Computed electron affinity, ionisation energy and band gap for films that contain hafnium

The table below lists electron affinity, ionisation energy and band gap for 7 films that contain hafnium, calculated with optB88-vdW in CP2K. Structures were not relaxed at this level but taken from a PBEsol relaxation.

| crystal | crystal structure | film | electron affinity (eV) | ionisation energy (eV) | band gap (eV) |
|---|---|---|---|---|---|
| HfTiO4(010) | P2_1/m | 5.8 Å | 3.72 | 7.839 | 4.12 |
| HfO2(100) | – | 8 Å, O at the surface | 3.35 | 7.486 | 4.13 |
| Cs2HfCl6(111) | Fm-3m | 11.9 Å | 2.72 | 7.039 | 4.32 |
| Hf3S2O4(100) | – | 8 Å, S at the surface | 5.20 | 6.811 | 1.61 |
| HfTeO(11-20) | P3m1 | 3.5 Å | 3.88 | 6.003 | 2.12 |
| Hf3Se2O4(100) | – | 8 Å, Se at the surface | 4.93 | 5.791 | 0.86 |
| SrHfBiSb(11-20) | R3m | 4.3 Å | 3.51 | 4.330 | 0.82 |

Of all entries, Cs2HfCl6(111) has the largest band gap, at 4.32 eV. SrHfBiSb(11-20) has the smallest, at 0.82 eV. Crystals with a larger band gap tend to have a higher ionisation energy as well, though not without exceptions. The tendency breaks for Cs2HfCl6(111) and HfTiO4(010). Although the band gap of Cs2HfCl6(111) (4.32 eV) is larger than that of HfTiO4(010) (4.12 eV), the ionisation energy of Cs2HfCl6(111) (7.039 eV) is lower than that of HfTiO4(010) (7.839 eV).